### Crystals that contain lead and their densities of states near the Fermi level

This section reports the densities of states near the Fermi level of 14 crystals that contain lead. The values were computed at the PBEsol level using GPAW. Before these calculations, all structures were relaxed with PBE. Mean atomic masses are taken from the formula of each crystal.

```
crystal             mean atomic mass (u)  DOS within 0.2 eV of the Fermi level (states/eV per atom)
KCuPbN2 (P-4m2)                    67.57                                                       0.72
TiPbAsN (P3m1)                     86.00                                                       0.46
Cr3Fe3Pb2 (P-6m2)                  92.24                                                       0.59
Au2SnPbO4 (P-3m1)                  97.98                                                       0.36
GeSnPbC (P-4m2)                   102.64                                                       0.22
MgCu2PbTe4 (I-4)                  108.62                                                       0.43
LaNi3Pb2 (P6/mmm)                 121.56                                                       1.12
SrZrGa2Pb2 (Amm2)                 122.11                                                       0.53
PtSnPbC (P3m1)                    133.25                                                       0.45
LaSn2Pb (P4/mmm)                  145.88                                                       0.65
AgPb (CsCl type)                  157.53                                                       0.37
CaPb3 (Cu3Au type)                165.42                                                       0.39
KNaPb7 (P3m1)                     168.05                                                       0.58
PbBi (P4/mmm)                     208.09                                                       0.52
```

There is no discernible relation between the density of states near the Fermi level and the mean atomic mass in these data. The density of states near the Fermi level hardly separates SrZrGa2Pb2 (0.53 states/eV per atom) from PbBi (0.52 states/eV per atom). The mean atomic mass does, with 122.11 u against 208.09 u. The density of states near the Fermi level ranges from 0.22 states/eV per atom for GeSnPbC to 1.12 states/eV per atom for LaNi3Pb2.